Here are calculated values for 9 crystals that contain strontium, covering minimum direct gap and mean nearest-neighbour distance, obtained with PBEsol using GPAW. The mean atomic mass does not depend on the calculations at all, as it is fixed by the formula.

| crystal | structure | minimum direct gap (eV) | mean nearest-neighbour distance (Å) | mean atomic mass (u) |
|---|---|---|---|---|
| SrCaF4 | R-3m | 7.087 | 2.377 | 34 |
| BaSrTi2O6 | Fm-3m | 1.809 | 2.135 | 42 |
| BaSrO2 | R-3m | 2.474 | 2.637 | 64 |
| SrTiO3 | Imma | 1.961 | 2.080 | 37 |
| Sr3NbAlO7 | I4mm | 0.643 | 2.072 | 41 |
| SrAu2O4 | I4_1/a | 1.556 | 2.106 | 78 |
| BaSrCl4 | P4/mmm | 5.043 | 3.035 | 61 |
| Sr2HfO4 | I4/mmm | 3.665 | 2.154 | 60 |
| Sr2SO | R-3m | 2.727 | 2.722 | 56 |

On the whole, a larger minimum direct gap goes along with a larger mean nearest-neighbour distance in this set. One pair that goes against the trend is SrCaF4 and Sr2SO. The minimum direct gap is 7.087 eV for SrCaF4 and 2.727 eV for Sr2SO, while the mean nearest-neighbour distance is 2.377 Å and 2.722 Å, so the mean nearest-neighbour distance of SrCaF4 is smaller despite its larger minimum direct gap. Looking at the mean nearest-neighbour distance, the extremes are BaSrCl4 at 3.035 Å and Sr3NbAlO7 at 2.072 Å.